In the following table I have gathered the mean nearest-neighbour distance, density, maximum zone-centre phonon frequency without LO shift and minimum optical phonon frequency of 14 crystals that contain niobium, which were obtained from SevenNet-0+D3(BJ) calculations carried out in SevenNet.

```
crystal                   mean nearest-neighbour distance (Å)  density (g/cm³)  max. phonon at Γ, no LO shift (cm⁻¹)  min. optical phonon at Γ (cm⁻¹)
TaNbSb2 (Pc)                                            2.776            10.53                                236.05                            27.34
ScNbPb2O6 (P4/mmm)                                      2.159             7.88                                734.80                          -192.87
NbTlO4 (P2/c)                                           1.976             7.73                                755.42                            75.42
NbBiO4 (P2/c)                                           2.006             7.53                                717.49                            60.19
SrZr2Nb2Pb2O12 (R-3m)                                   2.149             6.42                                865.83                          -146.94
YNbO4 (P-4m2)                                           2.159             5.97                                651.84                          -106.97
LiNbSb2O6 (P4mm)                                        2.060             5.00                                728.04                          -147.58
NbInP2Br2 (Pm)                                          2.508             4.95                                380.65                            24.82
MgNb2O6 (P2_12_12)                                      1.938             4.89                                837.77                            50.37
NbSbN2Cl2 (R3m)                                         2.323             4.85                                542.48                            81.34
KNbO3 (cubic perovskite)                                2.185             4.55                                469.91                          -185.69
SrCa2Zr2Nb2O12 (R-3m)                                   2.128             4.49                                901.55                          -198.82
KLiNb2O6 (R3)                                           1.999             4.31                                884.30                            73.74
Na2Nb4O11 (C2/m)                                        1.919             3.93                                946.26                            72.65
```

There is a tendency in the table for a higher maximum zone-centre phonon frequency without LO shift to go together with a smaller mean nearest-neighbour distance, even if not every crystal fits it. One exception can be seen when comparing SrCa2Zr2Nb2O12 with NbTlO4. Although SrCa2Zr2Nb2O12 has the higher maximum zone-centre phonon frequency without LO shift (901.55 cm⁻¹ against 755.42 cm⁻¹), its mean nearest-neighbour distance of 2.128 Å is larger than that of NbTlO4, which is 1.976 Å. The 11 crystals that contain oxygen have a mean maximum zone-centre phonon frequency without LO shift of 772.11 cm⁻¹, compared with 386.39 cm⁻¹ for the rest.

In the table, a negative frequency stands for an imaginary one, which means that the structure is not stable in this form.